Here we have 9 crystals of space group C2/m. Their densities of states near the Fermi level were computed with TPSS, using VASP 6.6.1. The crystal structures had been relaxed beforehand, using r2SCAN. The mean atomic mass simply comes from the formula and is not an output of the calculations.

\begin{tabular}{lrr}
\hline
crystal & mean atomic mass (u) & DOS within 0.2 eV of the Fermi level (states/eV per atom) \\
\hline
ZrRu3N4 & 56 & 0.522 \\
Hf4CdPt & 170 & 0.605 \\
Al6CuRu2 & 48 & 0.205 \\
Si3C2 & 22 & 0.122 \\
Ta5Ag3 & 154 & 0.856 \\
In2Pd3Bi2 & 138 & 0.427 \\
HfTa3C4 & 96 & 0.290 \\
Hf4ZnPt & 162 & 0.630 \\
ZrHf3N4 & 85 & 0.309 \\
\hline
\end{tabular}

There is a clear tendency in the table for a higher mean atomic mass to come with a higher density of states near the Fermi level. The tendency does not hold for Hf4CdPt and Ta5Ag3. The mean atomic mass is 170 u for Hf4CdPt and 154 u for Ta5Ag3, while the density of states near the Fermi level is 0.605 states/eV per atom and 0.856 states/eV per atom respectively, so the density of states near the Fermi level of Hf4CdPt is lower. Likewise, when we compare HfTa3C4 with ZrRu3N4, we see a higher mean atomic mass for HfTa3C4 (96 u vs. 56 u) together with a lower density of states near the Fermi level (0.290 states/eV per atom vs. 0.522 states/eV per atom). The density of states near the Fermi level runs from 0.122 states/eV per atom for Si3C2 up to 0.856 states/eV per atom for Ta5Ag3.